## Exercise: minimum direct gaps across crystals that contain oxygen

In this exercise we work with 16 crystals that contain oxygen, whose minimum direct gaps were computed at the PW91 level in GPAW 26.7.0. The crystal structures used here had previously been relaxed with r2SCAN. The mean atomic mass is not a calculated result: it follows directly from the formula.

| crystal | mean atomic mass (u) | minimum direct gap (eV) |
|---|---|---|
| HfSnPb2O6 (Pmm2) | 80.76 | 2.80 |
| Hf2InAgO6 (I-42m) | 67.57 | 1.20 |
| Zr2TiPb3O9 (Cmmm) | 66.39 | 2.55 |
| Pb2SO5 (C2/m) | 65.81 | 3.28 |
| Ta2O5 (Cmmm) | 63.13 | 2.84 |
| LuNbO4 (P-4m2) | 55.31 | 2.00 |
| LaAl2BiO6 (I-42m) | 49.78 | 2.65 |
| KHgCO3F (P-6m2) | 45.53 | 0.56 |
| YNbO4 (P-4m2) | 40.97 | 2.12 |
| ScNbO4 (P-4m2) | 33.64 | 2.18 |
| Mg3Zn5O8 (Pm) | 32.99 | 1.65 |
| NbAlO4 (P-4m2) | 30.65 | 2.23 |
| V2ZnO6 (C2/m) | 29.25 | 2.25 |
| MgGeO3 (Cm) | 28.99 | 0.46 |
| SiGeO4 (C222_1) | 27.45 | 4.50 |
| SiO2 (fluorite) | 20.03 | 2.07 |

Plotted against each other, minimum direct gap and mean atomic mass would show no clear trend in this table. At the top of the range stands SiGeO4, with a minimum direct gap of 4.50 eV. At the bottom stands MgGeO3, with 0.46 eV.